### Calculated defect formation energy and maximum gap near the Fermi level of point defects in crystals that contain sulfur

This table lists the defect formation energy and maximum gap near the Fermi level of 12 point defects in crystals that contain sulfur. All values were calculated with r2SCAN in the unnamed plane-wave code.

| crystal | crystal structure | defect | defect formation energy (eV) | max. gap near the Fermi level (eV) |
|---|---|---|---|---|
| ZnS | wurtzite | Li interstitial, cell of 37 atoms | 1.41 | 2.753 |
| W2MoSeS5 | – | S-on-W antisite (next to 5 S and 1 Se), sheet, cell of 27 atoms | 6.08 | 0.424 |
| Zn3Cd4SeS6 | R3m | Cd interstitial, cell of 43 atoms | 2.39 | 1.186 |
| LaSc2S4I | P4/mmm | Sc vacancy, cell of 31 atoms | 8.25 | 1.539 |
| Zn6SeS5 | Cm | Se-on-S antisite (site 2 of 5), cell of 24 atoms | 0.35 | 2.410 |
| SiS2 | I-42d | S-on-Si antisite, cell of 24 atoms | 5.87 | 1.052 |
| ZrHfTeS3 | – | Zr vacancy, sheet, cell of 35 atoms | 6.46 | 0.646 |
| RbInS2 | I4/mcm | S vacancy, cell of 31 atoms | 2.82 | 1.801 |
| Li2S | antifluorite | H interstitial, cell of 49 atoms | 2.12 | 1.749 |
| Mg2Zn3S5 | R3m | Mg-on-Zn antisite (site 3 of 3), cell of 30 atoms | -1.33 | 3.100 |
| Mg3Pb4Se4S3 | R3m | Pb vacancy (site 1 of 4), cell of 41 atoms | 1.91 | 0.887 |
| Cd3Se2S | Cm | S vacancy (site 1 of 2), cell of 35 atoms | 3.13 | 1.708 |

The Mg-on-Zn antisite in Mg2Zn3S5 has the largest maximum gap near the Fermi level in the table, at 3.100 eV. The smallest maximum gap near the Fermi level belongs to the S-on-W antisite in W2MoSeS5, at 0.424 eV. As a rule, the maximum gap near the Fermi level is smaller where the defect formation energy is higher. This is a tendency, not a strict law. Compare the S vacancy in Cd3Se2S with the Pb vacancy in Mg3Pb4Se4S3. Although the S vacancy in Cd3Se2S has the higher defect formation energy (3.13 eV, against 1.91 eV), its maximum gap near the Fermi level of 1.708 eV is larger than the 0.887 eV of the Pb vacancy in Mg3Pb4Se4S3. Compare the Sc vacancy in LaSc2S4I with the S-on-W antisite in W2MoSeS5 as well: the Sc vacancy in LaSc2S4I has the higher defect formation energy of the two, 8.25 eV against 6.08 eV, and still its maximum gap near the Fermi level, 1.539 eV, is larger than the 0.424 eV found for the S-on-W antisite in W2MoSeS5.

Only neutral defects are included, and the energies assume atoms are exchanged with the pure elements.